Using r2SCAN+D3(BJ) in the unnamed plane-wave code, we obtained the band gap, density and mean nearest-neighbour distance of 13 crystals of space group R3m. The table shows them. Mean atomic masses are taken from the formula alone.

```
crystal	band gap (eV)	density (g/cm³)	mean nearest-neighbour distance (Å)	mean atomic mass (u)
Sb2TeSe2	0.55	6.09	2.901	105.81
NbTe2	0.00	7.17	2.795	116.04
YZrCl2	0.00	4.17	2.691	62.76
GaHgSbTe	0.00	6.88	2.670	129.92
Al4GaSb5	1.06	4.52	2.656	78.65
NbSe2	0.00	6.30	2.597	83.62
NbS2	0.00	4.47	2.472	52.34
AlGa3InAs5	0.60	5.12	2.457	72.56
MgS	4.22	2.09	2.438	28.18
Ga2AsP	1.54	4.81	2.373	61.34
NbO2	0.00	5.64	2.069	41.63
WO2	1.16	10.49	2.033	71.95
GaN	2.30	6.17	1.941	41.87
```

A trend links the two properties. When the mean nearest-neighbour distance is larger, the mean atomic mass is usually higher as well. YZrCl2 and NbSe2 go against this trend. The mean nearest-neighbour distance of YZrCl2 is larger (2.691 Å against 2.597 Å). Yet its mean atomic mass is lower: 62.76 u against 83.62 u.

In the series NbO2 2.069 Å, NbS2 2.472 Å, NbSe2 2.597 Å, NbTe2 2.795 Å, one element moves down its group. The mean nearest-neighbour distance rises at each step. Compare AlGa3InAs5 and MgS. Their mean nearest-neighbour distances, 2.457 Å and 2.438 Å, are almost equal. Their mean atomic masses, 72.56 u and 28.18 u, are clearly different.